Films that contain gallium: calculated work function and density of states near the Fermi level

The table below contains 13 films that contain gallium, together with their work function and density of states near the Fermi level as calculated in SIESTA with LDA. The geometries used here come from a relaxation carried out beforehand with r2SCAN.

| crystal | crystal structure | film | work function (eV) | DOS within 0.2 eV of the Fermi level (states/eV per atom) |
|---|---|---|---|---|
| GaNiPdAs(010) | Pmn2_1 | 16.9 Å | 5.030 | 0.47 |
| GaIn2Te3(100) | C2/m | 6.4 Å | 4.796 | 0.44 |
| TiGa3(111) | Cu3Au type | 6.8 Å | 4.513 | 0.57 |
| GaNiIrBi(100) | Pmn2_1 | 7.8 Å | 4.440 | 0.54 |
| Ga2InAu2(0001) | P6_3/mmc | 19.3 Å | 4.292 | 0.39 |
| MgGaAu2(10-10) | P6_3/mmc | 11.4 Å | 4.245 | 0.34 |
| Ga2InB2Sb5(11-20) | R3m | 6.1 Å | 4.199 | 0.16 |
| Li3Ga2(0001) | R-3m | 9.2 Å | 4.194 | 0.48 |
| ScZrGa2Ge2(010) | Amm2 | 7.7 Å | 4.092 | 0.51 |
| YGa3(111) | Cu3Au type | 9.7 Å | 3.879 | 0.43 |
| Li2GaAu(110) | F-43m | 10.9 Å | 3.837 | 0.35 |
| CaGaPt(010) | Pnma | 8.8 Å | 3.393 | 0.55 |
| CaGa2(10-10) | P6_3/mmc | 3.8 Å | 3.175 | 0.62 |

There is no clear tendency linking the work function to the density of states near the Fermi level here. For GaNiIrBi(100) and CaGaPt(010), the density of states near the Fermi level is nearly equal (0.54 states/eV per atom and 0.55 states/eV per atom), while the work function differs markedly (4.440 eV and 3.393 eV). The 3 crystals that contain indium have a mean density of states near the Fermi level of 0.33 states/eV per atom, while the others have a mean of 0.49 states/eV per atom.